Calculated density, formation energy and lattice parameter a for crystals of space group P31m that contain sulfur

Here are 12 crystals of space group P31m that contain sulfur. The density, formation energy and lattice parameter a in each row come from PBE calculations run in GPAW.

| crystal | density (g/cm³) | formation energy (eV/atom) | a (Å) |
|---|---|---|---|
| NaLi2Ga3Se3S3 | 4.171 | -0.788 | 6.39 |
| Na2LiGa3Se3S3 | 4.104 | -0.780 | 6.43 |
| Ca2Mg2CdCuS6 | 3.115 | -1.142 | 6.51 |
| ZnBe5Cd3Hg3S12 | 4.835 | -0.589 | 6.61 |
| MgZn3Sn2Se3S3 | 4.210 | -0.593 | 6.85 |
| Mg2Zn3SnSe3S3 | 3.907 | -0.775 | 6.96 |
| Zn3Hg3TeSe3S2 | 6.376 | -0.416 | 7.28 |
| Mg6Te2SeS3 | 2.945 | -1.181 | 7.38 |
| Cd6TeSe2S3 | 5.104 | -0.596 | 7.49 |
| Cd6Te3SeS2 | 5.304 | -0.518 | 7.71 |
| ZnHg8Te6S3 | 7.187 | -0.196 | 7.82 |
| Pb6Te3SeS2 | 6.157 | -0.357 | 9.24 |

Crystals with a higher formation energy mostly have a larger lattice parameter a too. Compare ZnBe5Cd3Hg3S12 and Mg6Te2SeS3. The formation energy of ZnBe5Cd3Hg3S12 is higher, -0.589 eV/atom against -1.181 eV/atom, but its lattice parameter a is smaller: 6.61 Å against 7.38 Å.